# Summary of mean nearest-neighbour distance, surface energy and electron affinity for films that contain silver

The table lists the mean nearest-neighbour distance, surface energy and electron affinity of 8 films that contain silver, calculated with PBEsol in VASP.

\begin{tabular}{lrrrrr}
\hline
crystal & crystal structure & film & mean nearest-neighbour distance (Å) & surface energy (J/m²) & electron affinity (eV) \\
\hline
GaAgTeSe(11-20) & P3m1 & 9.6 Å & 2.520 & -0.13 & 4.48 \\
CuAgBr2(11-20) & R3m & 6.1 Å & 2.430 & 0.02 & 4.09 \\
Ag2GeS3(100) & Cmc2\_1 & 11.7 Å & 2.291 & 0.16 & 4.53 \\
AgI(110) & rock salt & 8.5 Å & 2.836 & 0.27 & 4.15 \\
Ag2S(100) & Cmcm & 9.3 Å & 2.411 & 0.32 & 4.20 \\
CuAgS(010) & Pnma & 7.9 Å & 2.259 & 0.35 & 4.12 \\
AgGaS2(110) & I-42d & 16.0 Å & 2.313 & 0.42 & 4.45 \\
TaNbAg2O6(11-20) & R-3 & 8.2 Å & 1.977 & 1.01 & 4.33 \\
\hline
\end{tabular}

On the whole, the mean nearest-neighbour distance is smaller where the surface energy is higher, although the tendency is not strict. An exception is seen for AgI(110) and CuAgBr2(11-20): AgI(110) has the higher surface energy of the two (0.27 J/m² against 0.02 J/m²), yet its mean nearest-neighbour distance is larger (2.836 Å against 2.430 Å). The mean nearest-neighbour distance is largest for AgI(110), with 2.836 Å, and smallest for TaNbAg2O6(11-20), with 1.977 Å.